For 7 nickel-doped crystals that contain oxygen, the distance to the site's neighbours and change in volume per atom given below were calculated at the PBE level using Quantum ESPRESSO.

```
crystal     crystal structure                      defect  mean distance to neighbours (Å)  change in volume (%)
SrHfO3                 I4/mcm  Ni-doped, cell of 40 atoms                            1.969                  -2.4
TiFeO3                    R3c  Ni-doped, cell of 40 atoms                            2.079                  -0.1
VCrO3                     R32  Ni-doped, cell of 40 atoms                            2.073                  -0.1
FeBO3                    R-3c  Ni-doped, cell of 40 atoms                            2.057                  -0.8
Mg3Zn2CdO6               P3m1  Ni-doped, cell of 36 atoms                            1.988                  -0.2
MgZnO2                    R3m  Ni-doped, cell of 28 atoms                            1.998                  -0.2
BaZrO3       cubic perovskite  Ni-doped, cell of 35 atoms                            1.985                  -3.3
```

Distance to the site's neighbours and change in volume per atom broadly go together in this set, with a larger distance to the site's neighbours usually matched by a larger change in volume per atom. Ni-doped FeBO3 and Ni-doped Mg3Zn2CdO6 run against this tendency. The distance to the site's neighbours of Ni-doped FeBO3 is larger (2.057 Å against 1.988 Å), yet its change in volume per atom is smaller (-0.8 % against -0.2 %). Ni-doped Mg3Zn2CdO6 and Ni-doped BaZrO3 have nearly the same distance to the site's neighbours (1.988 Å and 1.985 Å) but clearly different values of change in volume per atom (-0.2 % and -3.3 %).